### The maximum gap near the Fermi level, distance to the site's neighbours and substitution energy of tin-doped crystals

Listed below are 9 tin-doped crystals together with their maximum gap near the Fermi level, distance to the site's neighbours and substitution energy, as calculated with r2SCAN using the unnamed code.

| crystal | crystal structure | defect | max. gap near the Fermi level (eV) | mean distance to neighbours (Å) | substitution energy (eV) |
|---|---|---|---|---|---|
| Sc2Ge2Te4Se | Cm | Sn-doped, cell of 36 atoms | 0.747 | 3.093 | 3.2 |
| Al3GaInAs5 | R3m | Sn-doped, cell of 40 atoms | 1.007 | 2.630 | 1.4 |
| ZnGeAs2 | I-42d | Sn-doped, cell of 32 atoms | 0.540 | 2.598 | 0.0 |
| Cu3PSe4 | Pmn2_1 | Sn-doped, cell of 32 atoms | 0.210 | 2.545 | −0.8 |
| YScInN3 | Imm2 | Sn-doped, cell of 54 atoms | 1.637 | 2.295 | 1.3 |
| Sc2InN3 | P-3m1 | Sn-doped, cell of 48 atoms | 1.167 | 2.240 | 0.8 |
| YSc3Al2N6 | C2 | Sn-doped, cell of 36 atoms | 1.273 | 2.237 | 3.6 |
| MgTa2O6 | P4_2/mnm | Sn-doped, cell of 36 atoms | 3.613 | 2.053 | 6.8 |
| LaAlO3 | Imma | Sn-doped, cell of 40 atoms | 4.222 | 2.006 | 7.6 |

Crystals with a higher substitution energy tend to have a larger maximum gap near the Fermi level as well. The comparison of Sn-doped Sc2Ge2Te4Se with Sn-doped YScInN3 departs from the trend: the substitution energy is 3.2 eV for Sn-doped Sc2Ge2Te4Se and 1.3 eV for Sn-doped YScInN3, but the maximum gap near the Fermi level is 0.747 eV and 1.637 eV, so Sn-doped Sc2Ge2Te4Se has the smaller value. The substitution energy ranges from −0.8 eV for Sn-doped Cu3PSe4 to 7.6 eV for Sn-doped LaAlO3. Each defect is neutral. Its energy is taken for atoms exchanged with the pure elements.